Crystals that contain vanadium: bulk modulus, shear modulus, Poisson's ratio and density

The values in the table are computed ones: the bulk modulus, shear modulus, Poisson's ratio and density of 20 crystals that contain vanadium, from PET-OMAD-S runs in UPET.

\begin{tabular}{lrrrrr}
\hline
crystal & structure & bulk modulus (GPa) & shear modulus (GPa) & Poisson's ratio & density (g/cm³) \\
\hline
Sc3V3N8 & P-6 & 122.8 & 11 & 0.457 & 3.33 \\
ZrTiV2Si8 & C222 & 148.2 & 108 & 0.207 & 4.68 \\
ScV2GaO8 & P-1 & 127.2 & 57 & 0.303 & 4.71 \\
LaYV2O8 & I-4 & 129.7 & 48 & 0.337 & 5.06 \\
TiVB2 & C2/m & 217.9 & 186 & 0.167 & 5.22 \\
VP & NiAs type & 169.1 & 122 & 0.209 & 5.29 \\
TiVCN & P4/mmm & 271.9 & 165 & 0.248 & 5.69 \\
HfV2Si6 & C222 & 160.2 & 116 & 0.209 & 6.08 \\
V2GaBiO8 & P-1 & 87.1 & 41 & 0.295 & 6.17 \\
V2Ga & I4/mmm & 157.6 & 64 & 0.322 & 7.03 \\
HfV2Si3 & Cmmm & 150.9 & 53 & 0.342 & 7.14 \\
TiTa2VSi4 & Pmm2 & 172.8 & 60 & 0.344 & 8.13 \\
Nb3V & Fm-3m & 148.3 & 18 & 0.443 & 8.32 \\
ZrTaV4 & Cm & 150.0 & 22 & 0.429 & 8.64 \\
TaVB4 & Immm & 259.3 & 216 & 0.174 & 9.04 \\
Ta2Nb3VC6 & C2/m & 286.0 & 154 & 0.272 & 9.90 \\
TaNbVN3 & P3m1 & 309.9 & 208 & 0.225 & 10.20 \\
HfTa2V2C5 & Immm & 280.0 & 168 & 0.250 & 11.27 \\
VRh12Sb3 & Im-3m & 221.4 & 105 & 0.294 & 11.83 \\
VWC & Pmn2\_1 & 277.0 & 141 & 0.283 & 11.92 \\
\hline
\end{tabular}

TaNbVN3 has the highest bulk modulus in the table, at 309.9 GPa, and V2GaBiO8 has the lowest bulk modulus, at 87.1 GPa. Crystals with a higher shear modulus tend to have a higher bulk modulus as well, though this is not a strict rule. An example that breaks the trend is ScV2GaO8, which has a higher shear modulus than ZrTaV4 (57 GPa and 22 GPa) but a bulk modulus that is lower (127.2 GPa and 150.0 GPa).